Calculated density of states near the Fermi level and Fermi velocity of crystals of two elements

For 7 crystals of two elements, density of states near the Fermi level and Fermi velocity were calculated with HSE12s, using the unnamed plane-wave code. The structures used here are r2SCAN relaxations.

\begin{tabular}{lrr}
\hline
crystal & DOS within 0.2 eV of the Fermi level (states/eV per atom) & mean Fermi velocity (×10⁵ m/s) \\
\hline
VIr3 (Cu3Au type) & 0.323 & 7.083 \\
V2In (I4/mmm) & 0.453 & 5.371 \\
NbS (NiAs type) & 0.536 & 6.973 \\
Rh2Ru (Immm) & 0.693 & 6.245 \\
Rh2Ir (Immm) & 0.765 & 6.029 \\
NiRh2 (Immm) & 0.934 & 3.734 \\
PdRh2 (Immm) & 1.172 & 3.730 \\
\hline
\end{tabular}

PdRh2 has the highest density of states near the Fermi level in the table, 1.172 states/eV per atom, and VIr3 the lowest, 0.323 states/eV per atom. A lower Fermi velocity is mostly found in crystals whose density of states near the Fermi level is higher. An exception: Rh2Ru has a higher density of states near the Fermi level than V2In (0.693 states/eV per atom against 0.453 states/eV per atom), while its Fermi velocity is higher (6.245 ×10⁵ m/s against 5.371 ×10⁵ m/s). Among the 4 crystals that contain rhodium, the mean density of states near the Fermi level is 0.891 states/eV per atom. Among the others it is 0.437 states/eV per atom.